### Oxygen vacancies in crystals that contain oxygen: outward shift of the neighbours, maximum gap near the Fermi level and maximum shift of a host atom

Calculations with r2SCAN+rVV10 in the unnamed plane-wave code gave the outward shift of the neighbours, maximum gap near the Fermi level and maximum shift of a host atom of 9 oxygen vacancies in crystals that contain oxygen, which are collected in this table.

| crystal | crystal structure | defect | mean outward shift of neighbours (Å) | max. gap near the Fermi level (eV) | max. shift of a host atom (Å) |
|---|---|---|---|---|---|
| MgH2O2 | P-3m1 | O vacancy, cell of 44 atoms | −0.922 | 5.33 | 0.9 |
| ScZn3GaO6 | R3m | O vacancy (site 1 of 6), cell of 32 atoms | −0.133 | 2.36 | 0.1 |
| YNbO4 | C2/c | O vacancy (3-fold site), cell of 23 atoms | −0.128 | 2.91 | 0.2 |
| YTaO4 | P2/c | O vacancy (4-fold site), cell of 23 atoms | −0.033 | 2.43 | 0.1 |
| CoMoTeO6 | – | O vacancy (1-fold site), sheet, cell of 35 atoms | −0.018 | 1.06 | 3.2 |
| NiO2 | P-3m1 | O vacancy, cell of 26 atoms | −0.008 | 0.71 | 0.0 |
| MoO3 | P2_1/m | O vacancy (site 2 of 3), cell of 31 atoms | −0.007 | 1.48 | 0.2 |
| Ba3SrMo4O16 | P1 | O vacancy (site 7 of 16), cell of 23 atoms | 0.094 | 2.62 | 0.3 |
| CrO3 | Ama2 | O vacancy (site 2 of 3), cell of 31 atoms | 1.147 | 0.97 | 1.1 |

No crystal in the table had a maximum shift of a host atom above that of the O vacancy in CoMoTeO6, which was 3.2 Å, or below that of the O vacancy in NiO2, which was 0.0 Å. In this set of crystals, the outward shift of the neighbours gave no clear indication of the maximum shift of a host atom.